# Crystals that contain nitrogen: mean nearest-neighbour distance, maximum zone-centre phonon frequency without LO shift and minimum optical phonon frequency

The table gives mean nearest-neighbour distance, maximum zone-centre phonon frequency without LO shift and minimum optical phonon frequency of 9 crystals that contain nitrogen. These are calculated values, obtained with PBEsol in Quantum ESPRESSO.

```
crystal       structure  mean nearest-neighbour distance (Å)  max. phonon at Γ, no LO shift (cm⁻¹)  min. optical phonon at Γ (cm⁻¹)
Sc2InN3          I4/mmm                                 2.21                                569.90                              132
AlBN2                C2                                 1.56                               1300.73                              119
ZrNF       half-Heusler                                 2.23                                521.48                              256
Al3InN4              Pm                                 1.91                                768.52                              131
ZnCuN      half-Heusler                                 2.19                                197.11                             -237
Y3Al2InN6          P31m                                 2.02                                681.05                              116
Sc2BN3             Immm                                 1.96                                708.30                             -559
Zr2CN4            P-3m1                                 1.72                               2114.82                              148
YScAl2N4           P4mm                                 2.00                                803.03                             -186
```

Crystals with a higher maximum zone-centre phonon frequency without LO shift mostly have a smaller mean nearest-neighbour distance. Compare Sc2InN3 and ZnCuN. Maximum zone-centre phonon frequency without LO shift: 569.90 cm⁻¹ and 197.11 cm⁻¹. Mean nearest-neighbour distance: 2.21 Å and 2.19 Å. So Sc2InN3 has the higher maximum zone-centre phonon frequency without LO shift but the larger mean nearest-neighbour distance. The mean nearest-neighbour distance ranges from 1.56 Å for AlBN2 to 2.23 Å for ZrNF.

The table lists imaginary frequencies as negative numbers. If one appears, the structure is not stable in this form.